# Point defects in crystals that contain sulfur, calculated distance to the site's neighbours, maximum gap near the Fermi level and change in volume per atom

Unnamed-code calculations with rVV10 provided the distance to the site's neighbours, maximum gap near the Fermi level and change in volume per atom of the 15 point defects in crystals that contain sulfur in the table.

| crystal | crystal structure | defect | mean distance to neighbours (Å) | max. gap near the Fermi level (eV) | change in volume (%) |
|---|---|---|---|---|---|
| ZrS3 | P2_1/m | 12.5% V, +2% biaxial strain in the (001) plane | 2.57 | 0.83 | -0.595 |
| AsS2 | P2_1 | 6.25% Te | 2.68 | 0.93 | 3.540 |
| As2S3 | P2_1/c | 4.17% Br | 2.82 | 1.08 | -0.150 |
| Ge2SeS | P2_1/m | Al-doped, cell of 32 atoms | 2.43 | 0.29 | -0.634 |
| Sn2Sb2Te4S | P-3m1 | Hg-doped, cell of 36 atoms | 3.19 | 0.30 | -0.901 |
| Bi2S2O | P4/nmm | 12.5% P | 2.62 | 0.68 | 0.388 |
| Bi2Te2S | R-3m | Mg-doped, cell of 35 atoms | 2.88 | 0.36 | -1.977 |
| HfS3 | P2_1/m | Te-doped, cell of 32 atoms | 2.88 | 0.92 | 2.508 |
| MoS2 | P6_3/mmc | Cr-doped, cell of 24 atoms | 2.36 | 0.56 | -1.125 |
| SiS2 | CdI2 type | 2.08% Se | 2.46 | 1.23 | 0.449 |
| GeS | Pnma | I-doped, cell of 32 atoms | 3.01 | 1.16 | 2.587 |
| SnS2 | P6_3mc | Cd-doped, cell of 54 atoms | 2.69 | 0.57 | -0.840 |
| GaS | R-3m | 7.14% Al | 2.36 | 1.09 | -0.045 |
| GeS2 | P4_2/nmc | Pb-doped, cell of 54 atoms | 2.54 | 0.50 | 1.305 |
| Bi4Se3S3 | Pm | Si-doped, cell of 40 atoms | 2.87 | 0.95 | 1.087 |

In this table the distance to the site's neighbours and the change in volume per atom show no clear relation. Although their distance to the site's neighbours is almost equal, 2.68 Å for AsS2 with 6.25% Te and 2.69 Å for Cd-doped SnS2, the two differ clearly in change in volume per atom: 3.540 % against -0.840 %.